### Band gap, volume per atom and effective hole mass across crystals of four elements

We run r2SCAN calculations in VASP 6.6.1 on 18 crystals of four elements and collect their band gap, volume per atom and effective hole mass in the table below.

| crystal | structure | band gap (eV) | volume per atom (Å³) | hole mass (mₑ) |
|---|---|---|---|---|
| Cd2PbTe2Se | Imm2 | 1.29 | 36.8 | 0.688 |
| Cd3HgTe3Se | Cm | 0.44 | 33.7 | 0.174 |
| Cd10Te8SeS | Pm | 0.76 | 33.5 | 0.218 |
| Mg2Hg2Te3S | Pmm2 | 0.77 | 31.8 | 0.254 |
| CdPb4Te4S | R3m | 0.81 | 31.7 | 0.252 |
| Al3InAg4Te8 | C2 | 1.29 | 31.5 | 0.283 |
| Al2Ga2InSb5 | Cm | 0.83 | 30.3 | 0.120 |
| Mg2Zn2Te3S | Pmm2 | 1.63 | 28.3 | 0.504 |
| ScAg3Cl4F2 | I4/mmm | 3.03 | 28.1 | 2.149 |
| Mg4AsBr4Cl | P-6 | 2.52 | 27.6 | 2.138 |
| MgCd2HgS4 | Cm | 1.52 | 24.9 | 0.503 |
| Na2TaNbSe6 | R3 | 0.88 | 24.8 | 0.754 |
| Al2GaAg3Se6 | C2 | 0.93 | 24.6 | 0.331 |
| Rb2B2SeS5 | P2_1 | 2.44 | 24.5 | 1.475 |
| Zn6TeSe3S2 | P3m1 | 0.82 | 22.6 | 0.329 |
| Hf3SnPb2O9 | P-3m1 | 2.59 | 13.9 | 0.501 |
| Y3Al2BN6 | P3m1 | 2.04 | 13.6 | 2.099 |
| Sc2AlInO6 | P-6m2 | 3.00 | 11.8 | 1.417 |

ScAg3Cl4F2 has the largest band gap in the table, 3.03 eV, and Cd3HgTe3Se has the smallest, 0.44 eV. Effective hole mass and band gap tend to move together here: a larger effective hole mass usually comes with a larger band gap. One exception shows up with Na2TaNbSe6 and Hf3SnPb2O9: Na2TaNbSe6 has the larger effective hole mass (0.754 mₑ against 0.501 mₑ), and still its band gap is smaller, 0.88 eV against 2.59 eV.